On the volume per atom and maximum zone-centre phonon frequency without LO shift of crystals with the cubic Laves structure

For 18 crystals with the cubic Laves structure, the volume per atom and maximum zone-centre phonon frequency without LO shift were calculated in the unnamed plane-wave code with PBEsol, and the table collects the results.

| crystal | volume per atom (Å³) | max. phonon at Γ, no LO shift (cm⁻¹) |
|---|---|---|
| TaBe2 | 11.298 | 647.73 |
| Li2Mg | 19.655 | 492.42 |
| BeCu2 | 11.690 | 440.69 |
| TiCo2 | 11.724 | 392.65 |
| ZrFe2 | 13.814 | 346.71 |
| Cu2Ag | 13.257 | 340.73 |
| NaNi2 | 13.522 | 299.74 |
| Zn2Si | 15.225 | 299.59 |
| LuFe2 | 14.314 | 298.21 |
| LuMn2 | 14.324 | 291.51 |
| MgZn2 | 15.907 | 278.72 |
| HfW2 | 17.874 | 273.67 |
| MgAg2 | 18.829 | 265.66 |
| HfV2 | 15.668 | 264.91 |
| ThRu2 | 18.071 | 253.83 |
| NaCu2 | 15.006 | 251.49 |
| NaAg2 | 20.167 | 221.63 |
| NaAu2 | 19.783 | 207.83 |

As a tendency, crystals with a larger volume per atom showed a lower maximum zone-centre phonon frequency without LO shift. One exception was Li2Mg: its volume per atom was larger than that of LuMn2 (19.655 Å³ against 14.324 Å³), yet its maximum zone-centre phonon frequency without LO shift was higher (492.42 cm⁻¹ against 291.51 cm⁻¹). Along NaCu2 15.006 Å³, NaAg2 20.167 Å³, NaAu2 19.783 Å³, with one element stepping down its group, the volume per atom went up at some steps and down at others.